The data cover 8 films with (100) faces that contain germanium. Their ionisation energy and minimum direct gap were computed in VASP at the LDA level.

| crystal | crystal structure | film | ionisation energy (eV) | minimum direct gap (eV) |
|---|---|---|---|---|
| Ti2Ni2SiGe(100) | Pmn2_1 | 3.6 Å | 4.743 | 0.2 |
| Si2GeC(100) | Pmn2_1 | 10.1 Å | 5.070 | 0.7 |
| Si3Ge(100) | C2/m | 18.9 Å, H-capped | 4.702 | 0.7 |
| HfGeO4(100) | Cmmm | 9.7 Å | 7.967 | 0.8 |
| Sc2GeTe2Se2(100) | Imm2 | 5.6 Å | 4.855 | 1.0 |
| SiGe2(100) | Pmn2_1 | 3.9 Å, H-capped | 5.088 | 2.0 |
| GeO2(100) | rutile | 4.4 Å | 8.882 | 2.8 |
| SiGeN2O(100) | P2_1 | 4.8 Å | 7.153 | 2.9 |

In most cases, the crystal with the larger minimum direct gap also has the higher ionisation energy. Some pairs break this pattern. SiGe2(100) and HfGeO4(100) form an exception. The minimum direct gap of SiGe2(100) is 2.0 eV, against 0.8 eV for HfGeO4(100). The ionisation energy of SiGe2(100) is 5.088 eV, which is lower than the 7.967 eV of HfGeO4(100). For the 3 crystals that contain oxygen, the ionisation energy averages 8.001 eV. For all others it averages 4.892 eV.